**Values of mean nearest-neighbour distance and minimum direct gap in a set of films that contain bismuth**

We calculated the mean nearest-neighbour distance and minimum direct gap of 12 films that contain bismuth with PBE, using Quantum ESPRESSO, and list them in the following table.

```
crystal           crystal structure                     film  mean nearest-neighbour distance (Å)  minimum direct gap (eV)
BiAsO4(001)                  I4_1/a                    5.9 Å                                1.847                     2.74
NaBiO2(001)                    C2/c                    9.6 Å                                2.185                     1.96
NbSi2BiO8(100)                I-4m2                   10.3 Å                                1.735                     1.81
ZnHgBiBr(11-20)                P3m1                    4.7 Å                                2.674                     1.55
Bi2SeO2(100)                 I4/mmm                    3.9 Å                                2.289                     1.50
NaBiSeS(100)                 Pmn2_1                    6.3 Å                                2.730                     1.42
CaZrBi2(11-20)                 R-3m                    4.3 Å                                2.981                     0.76
TlBi(110)               zinc blende                    5.0 Å                                2.998                     0.72
Na3Li3Bi2(11-20)              P-6m2                    5.2 Å                                2.925                     0.41
CaMg2Bi2(11-20)               P-3m1                    7.2 Å                                2.977                     0.40
Ba2InBi(110)                   Amm2                    7.2 Å                                3.356                     0.35
In2BiAs(110)                      –  10 Å, As at the surface                                2.777                     0.16
```

In most cases, the larger the minimum direct gap, the smaller the mean nearest-neighbour distance. Compared with In2BiAs(110), TlBi(110) has a larger minimum direct gap (0.72 eV versus 0.16 eV) and yet a larger mean nearest-neighbour distance (2.998 Å versus 2.777 Å). The 4 crystals that contain oxygen have a mean minimum direct gap of 2.00 eV, the others one of 0.72 eV.